Crystals that contain indium compared by mean nearest-neighbour distance, formation energy and density

These 10 crystals that contain indium are listed with their mean nearest-neighbour distance, formation energy and density, which we calculated with PBEsol in VASP. The mean atomic mass is not a calculated result. It follows directly from the formula.

| crystal | mean nearest-neighbour distance (Å) | formation energy (eV/atom) | mean atomic mass (u) | density (g/cm³) |
|---|---|---|---|---|
| In4SbAsP2 (Pm) | 2.59 | −0.128 | 90 | 5.263 |
| GaIn3S4 (Cmmm) | 2.73 | −0.446 | 68 | 5.336 |
| GaIn4Sb4As (Cm) | 2.68 | −0.098 | 109 | 5.665 |
| YAl2InN4 (Pmm2) | 2.11 | −0.946 | 39 | 5.943 |
| GaIn2Cu3O6 (C2/m) | 1.90 | −1.239 | 49 | 6.370 |
| Ba2VInO6 (P4/mmm) | 2.13 | −2.438 | 54 | 6.636 |
| Ga2InN3 (I4/mmm) | 2.08 | 0.000 | 49 | 7.725 |
| Zr2InCo2 (P4/mbm) | 2.63 | −0.399 | 83 | 8.400 |
| LuScIn2N4 (P2/m) | 2.29 | −0.911 | 63 | 8.475 |
| In5Ag4Sn3 (Cm) | 2.90 | −0.046 | 113 | 8.521 |

The largest mean nearest-neighbour distance belongs to In5Ag4Sn3, at 2.90 Å, and the smallest mean nearest-neighbour distance to GaIn2Cu3O6, at 1.90 Å. On the whole, the crystals with a larger mean nearest-neighbour distance are also the ones with a higher mean atomic mass. Take GaIn3S4 and In4SbAsP2: the mean nearest-neighbour distance is larger for GaIn3S4 (2.73 Å against 2.59 Å), but the mean atomic mass is lower (68 u against 90 u).